So far, 9 crystals of space group C2/m have been calculated with rev-vdW-DF2 in VASP 6.6.1, and their density and band gap are listed in the table. The column of mean atomic masses follows from each formula and needs no calculation.

```
crystal    mean atomic mass (u)  density (g/cm³)  band gap (eV)
B3SbN4                    26.28            3.945           0.00
Sb2Se3                    96.09            5.872           0.17
CoAuBi4                  181.97           12.088           0.00
Si3SnO8                   27.58            5.118           3.23
In2Te3                   122.49            6.598           0.00
ZrHf4Se10                106.33            7.089           0.29
NiPbCl4                   67.95            4.692           0.97
RuSe4                     83.39            6.520           0.00
InCuBr4                   83.00            5.104           0.29
```

- At 12.088 g/cm³, the density of CoAuBi4 is the highest in the set, while B3SbN4 comes lowest with 3.945 g/cm³.
- With some exceptions, the crystals whose mean atomic mass is higher also show a higher density.
- Against this trend, Sb2Se3 has a higher mean atomic mass than RuSe4 (96.09 u and 83.39 u), but its density of 5.872 g/cm³ is lower than the 6.520 g/cm³ of RuSe4.
- The lower density of Sb2Se3 compared with RuSe4 comes from the volume per atom, 27.17 Å³ against 21.24 Å³. That outweighs the heavier atoms of Sb2Se3, since density is mean atomic mass divided by volume per atom.